Calculated outward shift of the neighbours and maximum shift of a host atom of point defects in crystals that contain antimony

Each row of the table below is one of 19 point defects in crystals that contain antimony. The columns give the outward shift of the neighbours and maximum shift of a host atom, which we calculated with r2SCAN in VASP.

| crystal | crystal structure | defect | mean outward shift of neighbours (Å) | max. shift of a host atom (Å) |
|---|---|---|---|---|
| In5SbAs3P | Cm | As vacancy (site 2 of 3), cell of 29 atoms | -0.29 | 0.864 |
| In3SbAsP | Pm | As vacancy (site 2 of 2), cell of 23 atoms | -0.20 | 0.771 |
| In2SbAs | P-4m2 | Sb vacancy, cell of 31 atoms | -0.47 | 0.675 |
| Al2GaSb2As | Imm2 | Sb vacancy, cell of 29 atoms | -0.23 | 0.665 |
| Ga6Sb3As2P | Cm | Ga vacancy (site 6 of 6), cell of 23 atoms | -0.22 | 0.543 |
| AlIn3SbP3 | R3m | Sb vacancy, cell of 31 atoms | -0.26 | 0.524 |
| AlInSbP | Pmm2 | Al vacancy, cell of 31 atoms | -0.21 | 0.474 |
| Ga6Bi5Sb | Pmm2 | Ga vacancy (site 4 of 4), cell of 23 atoms | -0.34 | 0.388 |
| AlGa5Sb6 | C222 | Sb-on-Ga antisite (site 1 of 3), cell of 24 atoms | 0.24 | 0.264 |
| AlIn2Sb3 | I-4m2 | Al vacancy, cell of 29 atoms | -0.22 | 0.233 |
| ThSbSe | P4/nmm | Sb vacancy, cell of 23 atoms | -0.08 | 0.204 |
| Ga2InSb2As | P3m1 | As-on-Ga antisite (next to 4 Sb), cell of 24 atoms | 0.11 | 0.155 |
| PtSbAs | P2_13 | Pt-on-As antisite, cell of 48 atoms | 0.04 | 0.142 |
| Al2InSb3 | Imm2 | Al-on-In antisite, cell of 30 atoms | -0.12 | 0.124 |
| Al5InSb3As3 | P3m1 | Al-on-Sb antisite (site 3 of 3), cell of 36 atoms | -0.07 | 0.120 |
| In4Sb2AsP | R3m | P-on-As antisite, cell of 32 atoms | -0.06 | 0.071 |
| Ga2In3Sb2As3 | R3m | In-on-Sb antisite (next to 3 Ga and 1 In), cell of 30 atoms | -0.03 | 0.051 |
| LaSb | rock salt | La vacancy, cell of 31 atoms | 0.05 | 0.046 |
| Al2GaInSb4 | I-42m | Ga-on-Al antisite, cell of 32 atoms | -0.01 | 0.010 |

The largest outward shift of the neighbours in the table belonged to the Sb-on-Ga antisite in AlGa5Sb6, with 0.24 Å, and the smallest to the Sb vacancy in In2SbAs, with -0.47 Å. When we sorted the crystals by outward shift of the neighbours, the maximum shift of a host atom mostly went the other way: where the outward shift of the neighbours was larger, the maximum shift of a host atom was usually smaller.

Not all crystals followed this. Compared with the Ga vacancy in Ga6Bi5Sb, the As vacancy in In3SbAsP had a larger outward shift of the neighbours, -0.20 Å against -0.34 Å, and still a larger maximum shift of a host atom, 0.771 Å against 0.388 Å. Likewise, the Sb-on-Ga antisite in AlGa5Sb6 had a larger outward shift of the neighbours than the Al-on-Sb antisite in Al5InSb3As3 (0.24 Å versus -0.07 Å). Its maximum shift of a host atom, however, was larger: we obtained 0.264 Å for the Sb-on-Ga antisite in AlGa5Sb6 and 0.120 Å for the Al-on-Sb antisite in Al5InSb3As3.